For 7 crystals of two elements we ran AM05 calculations in VASP 6.6.1. The table shows the resulting volume per atom and formation energy.

| crystal | volume per atom (Å³) | formation energy (eV/atom) |
|---|---|---|
| Ni3Cu (Pmmm) | 10.557 | 0.0287 |
| W2Ge (I4/mcm) | 15.014 | 0.2695 |
| Nb3W5 (Im-3m) | 16.193 | -0.0629 |
| Zn3P2 (Pn-3m) | 17.748 | 0.0124 |
| ThIr2 (cubic Laves) | 18.324 | -0.8001 |
| NaBr (CsCl type) | 25.346 | -1.4452 |
| HgTe (wurtzite) | 35.087 | -0.1760 |

HgTe comes out on top in volume per atom, at 35.087 Å³, while Ni3Cu sits at the bottom with 10.557 Å³. On the whole, a larger volume per atom goes with a lower formation energy in this table. Expect some exceptions. Not every pair follows this. For W2Ge the volume per atom is 15.014 Å³ and the formation energy is 0.2695 eV/atom. For Ni3Cu they are 10.557 Å³ and 0.0287 eV/atom. So the larger volume per atom here comes with the higher formation energy.